**Calculated defect formation energy and density of states near the Fermi level for point defects in crystals that contain aluminium**

The values of defect formation energy and density of states near the Fermi level below were calculated, not measured. They cover 9 point defects in crystals that contain aluminium and were obtained with PBEsol in GPAW.

\begin{tabular}{lrrrr}
\hline
crystal & crystal structure & defect & defect formation energy (eV) & DOS within 0.4 eV of the Fermi level (states/eV per atom) \\
\hline
Al9CuAgIr & P4mm & Ir-on-Al antisite (next to 4 Ag and 8 Al), cell of 24 atoms & -1.51 & 0.346 \\
LuAlNiRe & F-43m & Lu-on-Re antisite, cell of 32 atoms & -0.36 & 0.690 \\
ZrAl2Ga & I4/mmm & Ga-on-Al antisite, cell of 36 atoms & -0.08 & 0.328 \\
Al3Cu2 & Immm & Al vacancy (next to 7 Al and 5 Cu), cell of 34 atoms & 0.55 & 0.354 \\
Al2GaAs3 & C2/m & As-on-Al antisite, cell of 30 atoms & 0.70 & 0.423 \\
Ti2TaAl5 & P4/mmm & Al vacancy (next to 8 Al and 4 Ti), cell of 31 atoms & 2.13 & 0.594 \\
Ti2TaNbAl12 & Pmmm & Ti vacancy, cell of 31 atoms & 2.77 & 0.332 \\
TiTaAlC & P-3m1 & C vacancy (next to 6 Ti), cell of 31 atoms & 3.06 & 0.418 \\
Al5Co2 & P6\_3/mmc & Al-on-Co antisite (6-fold site), cell of 28 atoms & 4.51 & 0.336 \\
\hline
\end{tabular}

The density of states near the Fermi level and the defect formation energy show no clear relation in this table. The defects are neutral. Their energies are for atoms exchanged with the pure elements.